The table lists ionisation energy, electron affinity and band gap for 7 films with (11-20) faces that contain germanium. We compute all values with RPBE in VASP. We take structures that were relaxed beforehand with PBE, not with the method of these calculations.

| crystal | crystal structure | film | ionisation energy (eV) | electron affinity (eV) | band gap (eV) |
|---|---|---|---|---|---|
| GeTe(11-20) | R3m | 4.2 Å | 4.50 | 3.94 | 0.556 |
| Ge3Sn(11-20) | R3m | 12.7 Å, H-capped | 4.32 | 4.05 | 0.274 |
| SiGe2Pb(11-20) | R3m | 4.2 Å | 4.63 | 4.20 | 0.429 |
| BeGeAs2(11-20) | R3m | 9.7 Å | 4.93 | 4.71 | 0.219 |
| SiGe2C(11-20) | P3m1 | 7.2 Å | 4.64 | 4.40 | 0.237 |
| GeSn2C(11-20) | R3m | 7.9 Å | 4.11 | 3.90 | 0.208 |
| SiGe5(11-20) | P3m1 | 6.1 Å, H-capped | 4.61 | 3.26 | 1.351 |

The electron affinity spans from 3.26 eV for SiGe5(11-20) to 4.71 eV for BeGeAs2(11-20). The electron affinity and the ionisation energy tend to rise together here: a larger electron affinity usually comes with a higher ionisation energy. Compare Ge3Sn(11-20) with SiGe5(11-20): the electron affinity of Ge3Sn(11-20) is larger (4.05 eV against 3.26 eV), and still its ionisation energy is lower, at 4.32 eV against 4.61 eV.